**Computed shear modulus, bulk modulus and density of crystals that contain niobium**

The table below lists the shear modulus, bulk modulus and density of 7 crystals that contain niobium. All values were calculated with PET-MAD-S 1.6 in UPET.

| crystal | shear modulus (GPa) | bulk modulus (GPa) | density (g/cm³) |
|---|---|---|---|
| Ta2NbCN2 (Amm2) | 162.43 | 271.46 | 11.77 |
| TiNbCN (Cm) | 154.65 | 252.67 | 6.60 |
| Zr2TiNbN4 (C2/m) | 122.28 | 227.79 | 7.06 |
| NbW2Si6 (C222) | 149.90 | 188.80 | 8.52 |
| Zr3Nb5Si8 (Pm) | 104.61 | 166.60 | 6.23 |
| NbV3N5 (Cm) | 115.66 | 159.76 | 5.89 |
| ZrTi2NbSi6Ge2 (C222) | 97.94 | 126.47 | 5.41 |

As a rule, crystals with a higher bulk modulus also have a higher shear modulus, though the tendency is not strict. Zr2TiNbN4 and NbW2Si6 show an exception. The bulk modulus is higher for Zr2TiNbN4 (227.79 GPa, against 188.80 GPa for NbW2Si6), yet the shear modulus of Zr2TiNbN4 is lower: 122.28 GPa against 149.90 GPa. Of the crystals listed, Ta2NbCN2 has the highest shear modulus, at 162.43 GPa, and ZrTi2NbSi6Ge2 has the lowest shear modulus, at 97.94 GPa. Averaged over the 3 crystals that contain zirconium, the shear modulus is 108.28 GPa, compared with 145.66 GPa for the rest.